Table of distance to the site's neighbours and change in volume per atom for bismuth-doped crystals

Below are the distance to the site's neighbours and change in volume per atom for 14 bismuth-doped crystals. I obtained every value from PET-OMAD-S calculations run in UPET.

| crystal | crystal structure | defect | mean distance to neighbours (Å) | change in volume (%) |
|---|---|---|---|---|
| TaNbC2 | P-6m2 | Bi-doped, cell of 32 atoms | 2.33 | 2.82 |
| Cu2ZnSnS4 | I-42m | Bi-doped, cell of 32 atoms | 2.63 | 1.42 |
| WMoN2 | Pmm2 | Bi-doped, cell of 32 atoms | 2.41 | 4.05 |
| SnPb3O6 | R-3 | Bi-doped, cell of 40 atoms | 2.15 | 2.08 |
| Si2GeSn | P3m1 | Bi-doped, cell of 32 atoms | 2.73 | 1.01 |
| CdPbSe2 | R-3m | Bi-doped, cell of 28 atoms | 2.96 | 0.00 |
| MoN | P6_3/mmc | Bi-doped, cell of 32 atoms | 2.38 | 3.72 |
| LiInMo3O8 | P3m1 | Bi-doped, cell of 26 atoms | 2.24 | 6.00 |
| Te | P3_221 | Bi-doped, cell of 27 atoms | 3.06 | 0.13 |
| InAgSe2 | R-3m | Bi-doped, cell of 52 atoms | 2.94 | 1.08 |
| GaAs | wurtzite | Bi-doped, −1.2% biaxial strain in the (0001) plane, cell of 72 atoms | 2.64 | 0.42 |
| Si | C2/m | Bi-doped, cell of 32 atoms | 2.68 | 2.58 |
| SiGe2 | I-4m2 | Bi-doped, cell of 30 atoms | 2.70 | 2.60 |
| Si9Ge2C | P3m1 | Bi-doped, cell of 36 atoms | 2.66 | 1.88 |

- The distance to the site's neighbours ranges from 2.15 Å for Bi-doped SnPb3O6 to 3.06 Å for Bi-doped Te.
- Broadly, a crystal with a larger change in volume per atom has a smaller distance to the site's neighbours in these results.
- The trend fails for Bi-doped WMoN2 and Bi-doped SnPb3O6. Bi-doped WMoN2 leads in change in volume per atom, 4.05 % to 2.08 %, and yet its distance to the site's neighbours of 2.41 Å is larger than the 2.15 Å of Bi-doped SnPb3O6.
- For the 3 entries that contain molybdenum, I get a mean distance to the site's neighbours of 2.34 Å. The other crystals give a mean of 2.68 Å.